Calculated values of distance to the site's neighbours and change in volume per atom for 12 point defects in crystals that contain gallium follow. All runs used PBEsol in VASP 6.6.1.

| crystal | crystal structure | defect | mean distance to neighbours (Å) | change in volume (%) |
|---|---|---|---|---|
| Al2GaN3 | Cm | Sn-doped, cell of 36 atoms | 2.130 | 3.1 |
| AlGa6As5P2 | R3m | 25% Se | 2.527 | 2.4 |
| GaAgSe2 | I-42d | 6.25% Sb | 2.636 | 1.2 |
| AlGa5Sb2As4 | Cm | Ge-doped, cell of 24 atoms | 2.555 | 1.1 |
| Ga2AsP | P-4m2 | S-doped, cell of 32 atoms | 2.462 | 1.0 |
| Ti4AlGaC2 | P-6m2 | B-doped, cell of 32 atoms | 2.142 | 0.9 |
| Ga2In3N5 | Cm | Zr-doped, cell of 30 atoms | 2.072 | 0.7 |
| Al3Ga2InN6 | P3m1 | C-doped, cell of 36 atoms | 1.964 | 0.4 |
| Ga2CdGeN4 | I-4 | Ag-doped, +1.5% biaxial strain in the (001) plane, cell of 32 atoms | 2.219 | 0.0 |
| Ga2SbAs | P-4m2 | 25% Sn | 2.583 | −0.2 |
| AlGa3SbP3 | P3m1 | Zn-doped, cell of 32 atoms | 2.416 | −0.9 |
| GaInSbP | Pmm2 | 12.5% Ge | 2.515 | −1.7 |

The change in volume per atom ranges from −1.7 % for GaInSbP with 12.5% Ge to 3.1 % for Sn-doped Al2GaN3. Knowing the distance to the site's neighbours of a crystal in this table says little about its change in volume per atom. Sn-doped Al2GaN3 and B-doped Ti4AlGaC2 have nearly the same distance to the site's neighbours (2.130 Å and 2.142 Å) but clearly different change in volume per atom: 3.1 % against 0.9 %.